# Computed band gap and lattice parameter a for crystals of space group R-3 that contain oxygen

I computed the band gap and lattice parameter a for 13 crystals of space group R-3 that contain oxygen with PBE, using the unnamed code, and collect the results in the following table. The column of mean atomic mass needs no calculation, since the formula determines it.

| crystal | band gap (eV) | mean atomic mass (u) | a (Å) |
|---|---|---|---|
| ZnFeC2O6 | 0.0 | 24.1 | 4.72 |
| CoSnO3 | 0.0 | 45.1 | 5.35 |
| HfCoO3 | 0.3 | 57.1 | 5.36 |
| Li2NbVO6 | 1.3 | 25.4 | 5.14 |
| ZnSnO3 | 1.3 | 46.4 | 5.37 |
| Li2TaAsO6 | 2.7 | 36.6 | 5.06 |
| Lu4Ti3O12 | 2.7 | 54.5 | 5.40 |
| Li2TaSbO6 | 2.9 | 41.3 | 5.21 |
| Li2TaPO6 | 3.6 | 32.2 | 4.93 |
| CaSnB2O6 | 3.7 | 27.6 | 4.91 |
| AlGaO3 | 3.8 | 28.9 | 4.93 |
| Ba2LaSbO6 | 3.8 | 63.1 | 6.18 |
| NaTaO3 | 4.7 | 50.4 | 5.38 |

When I follow one element down its group, the band gap does not move consistently up or down: Li2TaPO6 3.6 eV, Li2TaAsO6 2.7 eV, Li2TaSbO6 2.9 eV. Sorting the crystals by band gap does not bring their mean atomic mass into any recognisable order.